# Calculated distance to the site's neighbours and change in volume per atom of point defects in crystals that contain mercury

For 13 point defects in crystals that contain mercury we calculated the distance to the site's neighbours and change in volume per atom with MACE-MPA-0+D3(BJ), running MACE 0.3.16, and the results are summarised below.

```
crystal      crystal structure                                                               defect  mean distance to neighbours (Å)  change in volume (%)
Cd2Hg2I5Cl3               Pmm2                                           Au-doped, cell of 24 atoms                           2.7462                -2.511
Zn4HgTe5                   R3m                                                             8.33% Al                           2.6538                -0.276
Cd2HgS3                  I-4m2                                           Cu-doped, cell of 30 atoms                           2.2947                -2.532
CdHgI4                   P-4m2                                                             12.5% Te                           2.7793                 1.556
HgTe               zinc blende                                           Ge-doped, cell of 32 atoms                           2.9281                 1.017
BaHgGeSe4                 Ama2                                            B-doped, cell of 28 atoms                           2.0747                -2.133
HgS                     P3_221                                            P-doped, cell of 24 atoms                           2.4322                -1.866
Zn2Cd5HgSe8               P3m1                                                               20% Sb                           2.9289                -0.239
HgPbO3                    R-3c                                                              8.33% N                           2.2208                -0.443
Cd5HgTe4Se2               P3m1                                            I-doped, cell of 36 atoms                           3.1388                 1.875
Zn5HgSe3S3                P3m1                                                               20% Al                           2.4548                -0.211
Hg2TeS                   P-4m2  As-doped, −0.5% biaxial strain in the (001) plane, cell of 32 atoms                           2.6004                 0.464
LiHgP                      R3m                        25% Se, +3% biaxial strain in the (111) plane                           2.7758                 2.944
```

The change in volume per atom generally follows the distance to the site's neighbours: where one is larger, the other is usually larger. One exception is Au-doped Cd2Hg2I5Cl3, whose distance to the site's neighbours of 2.7462 Å is larger than the 2.2208 Å of HgPbO3 with 8.33% N, whilst its change in volume per atom, -2.511 %, is smaller than -0.443 %. For Au-doped Cd2Hg2I5Cl3 and LiHgP with 25% Se the distance to the site's neighbours is almost equal (2.7462 Å, 2.7758 Å), whereas the change in volume per atom is -2.511 % for one and 2.944 % for the other.